For each of 9 crystals of space group P2, the table gives the band gap, effective electron mass and formation energy as calculated with PBEsol in GPAW 26.7.0.

<table>
<tr><th>crystal</th><th>band gap (eV)</th><th>electron mass (mₑ)</th><th>formation energy (eV/atom)</th></tr>
<tr><td>SiGeSnSe6</td><td>0.3</td><td>0.08</td><td>-0.09</td></tr>
<tr><td>HfGe3O8</td><td>2.7</td><td>0.33</td><td>-2.14</td></tr>
<tr><td>Zn6AsP2Br3</td><td>0.4</td><td>0.41</td><td>-0.38</td></tr>
<tr><td>ZrHfTiSiO8</td><td>2.7</td><td>1.02</td><td>-3.12</td></tr>
<tr><td>Zr3HfO8</td><td>4.3</td><td>1.47</td><td>-3.50</td></tr>
<tr><td>MgTa2SiO8</td><td>3.3</td><td>1.66</td><td>-2.82</td></tr>
<tr><td>LuScTa2O8</td><td>4.1</td><td>1.69</td><td>-3.25</td></tr>
<tr><td>ScNb2InO8</td><td>3.3</td><td>1.86</td><td>-2.75</td></tr>
<tr><td>Lu2TaNbO8</td><td>3.5</td><td>3.96</td><td>-3.24</td></tr>
</table>

The largest effective electron mass in the table belongs to Lu2TaNbO8 (3.96 mₑ), the smallest to SiGeSnSe6 (0.08 mₑ). The effective electron mass and the band gap tend to move together in this set: crystals with a larger effective electron mass usually have a larger band gap. Against this trend, ScNb2InO8 has a band gap of 3.3 eV, which is smaller than the 4.3 eV of Zr3HfO8, although its effective electron mass of 1.86 mₑ is larger than the 1.47 mₑ of Zr3HfO8. I split the table into the 3 crystals that contain tantalum and the others. The mean effective electron mass is 2.44 mₑ in the first group and 0.86 mₑ in the second.